Listed below are 10 crystals that contain indium with their mean nearest-neighbour distance, effective electron mass and effective hole mass, as obtained from PBEsol calculations in VASP.

```
crystal       structure  mean nearest-neighbour distance (Å)  electron mass (mₑ)  hole mass (mₑ)
Al2In2Sb3As        Fmm2                                 2.60               0.039           0.080
Al2In6AsP7         P3m1                                 2.48               0.085           0.212
AlGaIn2P4           R3m                                 2.42               0.100           0.215
AlInP2            F-43m                                 2.42               0.271           0.265
ScIn3N4            P3m1                                 2.13               0.110           0.308
Al3InP4              Pm                                 2.38               0.316           0.366
Y6Sc4GaInN12       C2/m                                 2.25               0.223           0.402
Sc3In4BN8          P3m1                                 2.01               0.186           0.490
In2S3              R-3c                                 2.56               0.074           0.673
Hf2InTlO6          Amm2                                 2.03               0.718           1.753
```

Across the table, the mean nearest-neighbour distance ranges from 2.01 Å for Sc3In4BN8 to 2.60 Å for Al2In2Sb3As. A larger mean nearest-neighbour distance mostly goes with a smaller effective electron mass in this set.

The tendency does not hold in every case. Compare AlInP2 and ScIn3N4: the former has the larger mean nearest-neighbour distance (2.42 Å against 2.13 Å), but its effective electron mass is larger (0.271 mₑ against 0.110 mₑ). Sc3In4BN8 and Hf2InTlO6 have nearly the same mean nearest-neighbour distance (2.01 Å and 2.03 Å), but their effective electron mass differs clearly: 0.186 mₑ and 0.718 mₑ.